I computed the band gaps for 6 crystals of space group P3m1 that contain chlorine with PBE, using FLEUR, and collect the results in the following table. I took the crystal structures from earlier relaxations with PBEsol. Unlike the other columns, the mean atomic mass comes from the formula and not from any calculation.

```
crystal,band gap (eV),mean atomic mass (u)
LiCuBrCl,1.38,46.46
Ca2AsCl,1.80,47.63
Li3Ag3BrCl5,1.56,50.13
CuAgCl2,0.41,60.58
Cd2PCl,0.00,72.81
Hg2PCl,0.00,116.90
```

In most cases, the crystal with the higher mean atomic mass has the smaller band gap. I note an exception in Ca2AsCl and LiCuBrCl: Ca2AsCl has the higher mean atomic mass (47.63 u, against 46.46 u for LiCuBrCl), while its band gap of 1.80 eV is larger than the 1.38 eV of LiCuBrCl.